Table of density, mean nearest-neighbour distance and formation energy for crystals that contain carbon

For 9 crystals that contain carbon, the density, mean nearest-neighbour distance and formation energy were calculated with r2SCAN+D3(BJ)+SOC, using the unnamed code, and are summarised in the table. Unlike the other values, the mean atomic mass was not calculated but taken from the formula.

```
crystal	density (g/cm³)	mean nearest-neighbour distance (Å)	mean atomic mass (u)	formation energy (eV/atom)
Ti5NbC3 (P31m)	5.19	2.11	40.92	-0.728
NbV5C3 (P31m)	6.32	2.01	42.63	-0.560
TiNb2CN2 (I4/mmm)	7.22	2.12	45.62	-1.259
Nb2VCN2 (I4/mmm)	7.45	2.09	46.13	-1.009
ZrNb2CN2 (I4/mmm)	7.76	2.20	52.84	-1.197
Hf5NbC3 (P31m)	11.97	2.24	113.49	-0.735
Ta3NbC4 (Pm-3m)	12.87	2.23	85.47	-0.730
Ta5NbC3 (P31m)	13.93	2.18	114.85	-0.726
Ta3WC4 (Pm-3m)	14.89	2.21	96.84	-0.496
```

The density is highest for Ta3WC4, with 14.89 g/cm³, and lowest for Ti5NbC3, with 5.19 g/cm³. On the whole, the mean atomic mass is higher where the density is higher, although the tendency is not strict.

One departure from this is found for Ta3NbC4 compared with Hf5NbC3. The density is higher for Ta3NbC4 (12.87 g/cm³ against 11.97 g/cm³), but the mean atomic mass is lower (85.47 u against 113.49 u). The volume per atom is 15.7 Å³ for Hf5NbC3 and 11.0 Å³ for Ta3NbC4. This difference is why Hf5NbC3 is less dense although its atoms are heavier: density is mean atomic mass divided by volume per atom. A mean density of 13.90 g/cm³ is obtained for the 3 crystals that contain tantalum, compared with 7.65 g/cm³ for the rest.